I ran rev-vdW-DF2 calculations in VASP 6.6.1 for 6 single layers that contain selenium, and the table gives the resulting effective electron mass, band gap, mean nearest-neighbour distance and energy above the bulk.

| crystal | electron mass (mₑ) | band gap (eV) | mean nearest-neighbour distance (Å) | energy above the bulk (J/m²) |
|---|---|---|---|---|
| PbBi2Se4 | 0.11 | 0.92 | 2.952 | 0.32 |
| Ge2Sn2TeSe3 | 0.15 | 0.65 | 2.706 | 0.49 |
| Ga3In3Te2Se4 | 0.16 | 1.16 | 2.585 | 0.24 |
| AlIn2Se3 | 0.20 | 1.85 | 2.513 | 0.25 |
| Zr2Se3S | 0.38 | 0.47 | 2.626 | 0.33 |
| WMoTeSe3 | 0.53 | 1.31 | 2.571 | 0.37 |

WMoTeSe3 had the largest effective electron mass in the table (0.53 mₑ), and PbBi2Se4 had the smallest effective electron mass (0.11 mₑ). There was a general tendency for a larger mean nearest-neighbour distance to go with a smaller effective electron mass.

One exception was Zr2Se3S: its mean nearest-neighbour distance was larger than that of Ga3In3Te2Se4 (2.626 Å against 2.585 Å), yet its effective electron mass was larger (0.38 mₑ against 0.16 mₑ). With almost equal mean nearest-neighbour distance, 2.585 Å for Ga3In3Te2Se4 and 2.571 Å for WMoTeSe3, the two still differed clearly in effective electron mass, 0.16 mₑ against 0.53 mₑ.